This table holds the band gap and effective hole mass of 7 single layers. All values were computed in GPAW at the r2SCAN level.

```
crystal    band gap (eV)  hole mass (mₑ)
CdSn3O4              1.7           4.060
ZnSiCl6              4.4           1.925
PdPtSe2S2            1.5           0.883
MgI2                 4.3           0.645
ScGeBiS4             1.5           0.549
ScGeBiSe4            1.3           0.437
Pb2TeS               1.3           0.434
```

The mean band gap is 1.4 eV for the 3 crystals that contain sulfur and 2.9 eV for those that do not. The effective hole mass and the band gap tend to go together. A larger effective hole mass usually comes with a larger band gap. Compare CdSn3O4 and ZnSiCl6: the effective hole mass is 4.060 mₑ for CdSn3O4 and 1.925 mₑ for ZnSiCl6, while the band gap is 1.7 eV and 4.4 eV. So here the larger effective hole mass goes with the smaller band gap.